For 15 crystals that contain gold, mean nearest-neighbour distance, minimum optical phonon frequency and maximum zone-centre phonon frequency without LO shift were calculated with PET-OMAD-S in UPET 0.3.1. The table sums up what came out. Unlike the other columns, mean atomic mass follows from the chemical formula alone.

| crystal | structure | mean atomic mass (u) | mean nearest-neighbour distance (Å) | min. optical phonon at Γ (cm⁻¹) | max. phonon at Γ, no LO shift (cm⁻¹) |
|---|---|---|---|---|---|
| KAu2BN2 | I4/mmm | 78.64 | 1.9630 | -166.8 | 1657.5 |
| LaAuO2 | R-3m | 91.97 | 2.0852 | 96.4 | 615.1 |
| SrAuSi3 | I4mm | 73.77 | 2.6469 | 99.5 | 370.7 |
| In4Cu3Au | P2/m | 105.86 | 2.5921 | 34.5 | 243.5 |
| CaAuAs | half-Heusler | 103.99 | 2.8077 | 95.0 | 209.5 |
| Cd3Ni3Au2 | Pmmm | 113.41 | 2.6989 | 61.0 | 206.5 |
| NbAu2 | I4/mmm | 162.28 | 2.8124 | 134.2 | 201.7 |
| GaAuPdSb | P3m1 | 123.72 | 2.6630 | 65.7 | 198.7 |
| CuAu2Sn3 | Cmc2_1 | 135.60 | 2.7064 | 28.8 | 196.4 |
| Cu2AuSn | Cmcm | 110.69 | 2.6654 | 55.8 | 186.0 |
| LiAu2Sb2 | I4/mmm | 128.88 | 2.8940 | -143.4 | 181.1 |
| Au2Pb | cubic Laves | 200.38 | 2.9714 | -33.6 | 176.5 |
| TaAu2 | I4/mmm | 191.63 | 2.8015 | 120.7 | 159.3 |
| BaAuSb | P6_3/mmc | 152.02 | 3.0219 | 44.1 | 139.7 |
| AuPd2Bi | Heusler | 154.70 | 2.8437 | 98.9 | 136.5 |

The minimum optical phonon frequency is highest for NbAu2, at 134.2 cm⁻¹, and lowest for KAu2BN2, at -166.8 cm⁻¹. Knowing the mean atomic mass of a crystal here tells you little about its minimum optical phonon frequency. The phonon table follows the usual convention of writing imaginary frequencies as negative numbers. Any such entry means this form of the structure is not stable.